## Density of states near the Fermi level and maximum shift of a host atom for a set of point defects in crystals that contain aluminium

For 12 point defects in crystals that contain aluminium, we collect here the density of states near the Fermi level and maximum shift of a host atom as obtained from PBEsol calculations carried out in VASP.

```
crystal      crystal structure                                                       defect  DOS within 0.4 eV of the Fermi level (states/eV per atom)  max. shift of a host atom (Å)
TiAl2                     Cmcm         Al vacancy (next to 6 Al and 6 Ti), cell of 35 atoms                                                       0.72                          0.029
Li2AlAg                  F-43m  Ag-on-Li antisite (next to 4 Al and 4 Li), cell of 32 atoms                                                       0.32                          0.039
TiTaAl4                   Imma                                 Ti vacancy, cell of 23 atoms                                                       0.43                          0.059
LiAl2Rh                Heusler                          Al-on-Rh antisite, cell of 32 atoms                                                       0.31                          0.096
Al6CoCu2Ag                P3m1  Co-on-Cu antisite (next to 8 Al and 3 Co), cell of 30 atoms                                                       0.25                          0.111
ZrHfAl2Ni2               P-62m                   Ni vacancy (site 3 of 3), cell of 35 atoms                                                       0.56                          0.124
Al6Ni2IrRu3               P4mm            Al-on-Ni antisite (site 2 of 2), cell of 24 atoms                                                       0.36                          0.146
Al6Pt6W                     Cm                   Al vacancy (site 2 of 4), cell of 25 atoms                                                       0.43                          0.167
AlCu                    P4/mmm                                 Cu vacancy, cell of 31 atoms                                                       0.28                          0.196
Al3Ru2                  I4/mmm         Al vacancy (next to 9 Al and 5 Ru), cell of 24 atoms                                                       0.46                          0.208
Ti2AlN                P6_3/mmc                           Al-on-N antisite, cell of 32 atoms                                                       0.45                          0.225
Al3In3As2N4               P3m1                   Al vacancy (site 3 of 3), cell of 35 atoms                                                       0.11                          0.404
```

For these crystals, the density of states near the Fermi level and the maximum shift of a host atom appear to vary independently of one another. The 3 crystals that contain titanium have a mean density of states near the Fermi level of 0.53 states/eV per atom, compared with 0.34 states/eV per atom for the rest. Among these crystals, the Al vacancy in TiAl2 has the highest density of states near the Fermi level, at 0.72 states/eV per atom, while the Al vacancy in Al3In3As2N4 has the lowest, at 0.11 states/eV per atom.